### Computed mean nearest-neighbour distance and density of states near the Fermi level for films with (0001) faces that contain lead

This table covers 9 films with (0001) faces that contain lead. Its columns give the mean nearest-neighbour distance and density of states near the Fermi level, computed with PBEsol using VASP.

| crystal | crystal structure | film | mean nearest-neighbour distance (Å) | DOS within 0.2 eV of the Fermi level (states/eV per atom) |
|---|---|---|---|---|
| Ge2Pb3(0001) | – | 15 Å, Ge at the surface | 3.12 | 0.5 |
| Pb3Sb2(0001) | – | 15 Å, Sb at the surface | 3.31 | 0.6 |
| Sn2Pb3(0001) | – | 15 Å, Sn at the surface | 3.34 | 0.6 |
| Pb(0001) | hcp | 14.6 Å | 3.42 | 0.7 |
| WPb2(0001) | P6_222 | 12.6 Å | 2.86 | 0.8 |
| Ti6SnPb(0001) | – | 10 Å, Sn at the surface | 2.78 | 1.3 |
| Ti6InPb(0001) | – | 10 Å, In at the surface | 2.78 | 1.3 |
| Ti6AlPb(0001) | – | 10 Å, Al at the surface | 2.75 | 1.3 |
| Ti3Pb(0001) | P6_3/mmc | 9.5 Å | 2.78 | 1.5 |

In the table, Ti3Pb(0001) has the highest density of states near the Fermi level. That value is 1.5 states/eV per atom. At the other end sits Ge2Pb3(0001), with 0.5 states/eV per atom. The density of states near the Fermi level and the mean nearest-neighbour distance tend to go opposite ways. A higher density of states near the Fermi level usually comes with a smaller mean nearest-neighbour distance. There can be exceptions. Compare Pb(0001) with Ge2Pb3(0001). The density of states near the Fermi level is 0.7 states/eV per atom for Pb(0001) and 0.5 states/eV per atom for Ge2Pb3(0001). The mean nearest-neighbour distance is 3.42 Å for Pb(0001) and 3.12 Å for Ge2Pb3(0001). So here the trend breaks, since the mean nearest-neighbour distance of Pb(0001) is larger. Group the crystals. The 4 that contain titanium have a mean density of states near the Fermi level of 1.4 states/eV per atom. The remaining ones have a mean of 0.6 states/eV per atom.